Calculated band gap, mean nearest-neighbour distance and ionisation energy of films with (001) faces

We calculated the band gap, mean nearest-neighbour distance and ionisation energy of 7 films with (001) faces with HSE06, using VASP, and collect the results in the table below.

```
crystal         crystal structure    film  band gap (eV)  mean nearest-neighbour distance (Å)  ionisation energy (eV)
RhSbS(001)                  P2_13  12.0 Å          0.815                                 2.40                   5.260
AgPbAsS3(001)              P2_1/c   7.2 Å          2.217                                 2.40                   5.579
LiInSi2O6(001)               C2/c   7.6 Å          3.280                                 1.68                   7.081
TlCl(001)               rock salt   9.5 Å          3.711                                 3.17                   6.088
Ta2ZnO6(001)             P4_2/mnm  18.3 Å          4.054                                 1.93                   8.184
Ta2O5(001)                   C2/c   8.0 Å          4.517                                 1.84                   9.491
SiN2(001)                    Pa-3   6.7 Å          4.669                                 1.58                   6.617
```

With a band gap of 4.669 eV, SiN2(001) stands at the upper end of the range, while RhSbS(001), at 0.815 eV, marks the lower end. The band gap and the ionisation energy are positively correlated: where the band gap is larger, the ionisation energy is usually higher too. Comparing SiN2(001) and Ta2ZnO6(001) shows a deviation from this behaviour, since SiN2(001) combines a larger band gap (4.669 eV against 4.054 eV) with an ionisation energy that is lower (6.617 eV against 8.184 eV).